This table holds the density and volume per atom of 11 crystals of space group Pm-3m, calculated with revPBE in VASP. I did not calculate the mean atomic mass. It is fixed by the formula of each crystal.

| crystal | density (g/cm³) | volume per atom (Å³) | mean atomic mass (u) |
|---|---|---|---|
| C | 3.6 | 5.59 | 12.01 |
| B | 2.7 | 6.77 | 10.81 |
| Cu | 7.3 | 14.39 | 63.55 |
| Si | 2.9 | 16.36 | 28.09 |
| Pd | 9.7 | 18.24 | 106.42 |
| Zn | 5.7 | 18.89 | 65.38 |
| Nb | 7.6 | 20.39 | 92.91 |
| Mg | 1.4 | 28.21 | 24.30 |
| Sb | 6.7 | 30.40 | 121.76 |
| Pb | 9.7 | 35.34 | 207.20 |
| Cs | 1.6 | 140.15 | 132.91 |

Cs has the largest volume per atom in the table, 140.15 Å³, and C has the smallest volume per atom, 5.59 Å³. Sorting by volume per atom roughly sorts by mean atomic mass too, since larger volumes per atom tend to come with higher mean atomic masses. Mg and Pd go against this. Mg has the larger volume per atom of the two, 28.21 Å³ compared with 18.24 Å³, but its mean atomic mass, 24.30 u, is lower than the 106.42 u of Pd.